Calculated elastic constant C13, elastic constant C44, volume per atom and elastic constant C11 of elemental crystals

The following table contains calculated elastic constant C13, elastic constant C44, volume per atom and elastic constant C11 for 7 elemental crystals. All calculations used SevenNet-l3i5 and were run in SevenNet 0.13.0.

| crystal | C13 (GPa) | C44 (GPa) | volume per atom (Å³) | C11 (GPa) |
|---|---|---|---|---|
| Pd (hcp) | 110.02 | 39.32 | 15.505 | 243 |
| Au (I4/mmm) | 121.67 | 22.10 | 18.454 | 111 |
| Sc (hcp) | 40.14 | 37.72 | 24.716 | 95 |
| Sn (I4/mmm) | 43.06 | 1.41 | 28.111 | 44 |
| Te (P3_121) | 25.58 | 14.54 | 35.416 | 29 |
| Na (I4/mmm) | 7.13 | 4.33 | 36.691 | 7 |
| Ca (I4/mmm) | 14.27 | 11.34 | 41.837 | 18 |

The volume per atom and the elastic constant C11 are inversely correlated in this set: a larger volume per atom is mostly accompanied by a lower elastic constant C11. The trend does not hold for Ca and Na. The volume per atom is larger for Ca (41.837 Å³) than for Na (36.691 Å³), but the elastic constant C11 of Ca, 18 GPa, is higher than the 7 GPa of Na. The values of volume per atom span the interval between 15.505 Å³, for Pd, and 41.837 Å³, for Ca.